We calculate the densities of states near the Fermi level of 9 crystals that contain nitrogen with r2SCAN+D3(BJ)-ATM, using the unnamed plane-wave code, and collect the results in the table below. We use crystal structures that were previously relaxed with r2SCAN. The calculations do not produce the mean atomic mass, which follows from the chemical formula.

\begin{tabular}{lrrr}
\hline
crystal & structure & DOS within 0.2 eV of the Fermi level (states/eV per atom) & mean atomic mass (u) \\
\hline
MgSc2N & P6\_3/mmc & 0.93 & 32 \\
WMo3N4 & P2/m & 0.44 & 66 \\
Ti2Nb3N5 & R-3m & 0.43 & 44 \\
Zr2Nb3N5 & R-3m & 0.42 & 53 \\
Ta2Nb3N5 & R-3m & 0.40 & 71 \\
ZrMo3N4 & P-3m1 & 0.37 & 54 \\
Hf2CN & R3m & 0.30 & 96 \\
Nb3Ru2N5 & R-3m & 0.29 & 55 \\
In5As3N2 & R3m & 0.12 & 83 \\
\hline
\end{tabular}

A higher density of states near the Fermi level largely goes together with a lower mean atomic mass, though not for every pair of crystals. Compared with Zr2Nb3N5, WMo3N4 has a higher density of states near the Fermi level (0.44 states/eV per atom against 0.42 states/eV per atom) but a higher mean atomic mass (66 u against 53 u), contrary to the trend. MgSc2N has the highest density of states near the Fermi level in the table (0.93 states/eV per atom), and In5As3N2 has the lowest density of states near the Fermi level (0.12 states/eV per atom).